The table lists elastic constant C12 and mean nearest-neighbour distance for 6 crystals that contain gallium, calculated with PET-OMat-S in UPET 0.3.1.

```
crystal,structure,C12 (GPa),mean nearest-neighbour distance (Å)
ScGaB2O6,R-3,131.8,1.5270
Ga6CuRu,P-6m2,131.2,2.5549
Ti2GaFe3,P6_3/mmc,89.5,2.5058
Cr6GaSi,R-3m,85.6,2.4761
Ga2SbAs,P-4m2,18.4,2.5655
CaLiGaP2,I-4m2,10.0,2.6018
```

The elastic constant C12 ranges from 10.0 GPa for CaLiGaP2 to 131.8 GPa for ScGaB2O6. A higher elastic constant C12 tends to go with a smaller mean nearest-neighbour distance in this set.

Ga6CuRu and Cr6GaSi go against this: Ga6CuRu has the higher elastic constant C12 (131.2 GPa against 85.6 GPa), yet its mean nearest-neighbour distance is larger, 2.5549 Å against 2.4761 Å. ScGaB2O6: elastic constant C12 131.8 GPa, mean nearest-neighbour distance 1.5270 Å. Ga6CuRu: elastic constant C12 131.2 GPa, mean nearest-neighbour distance 2.5549 Å. Close in elastic constant C12, far apart in mean nearest-neighbour distance.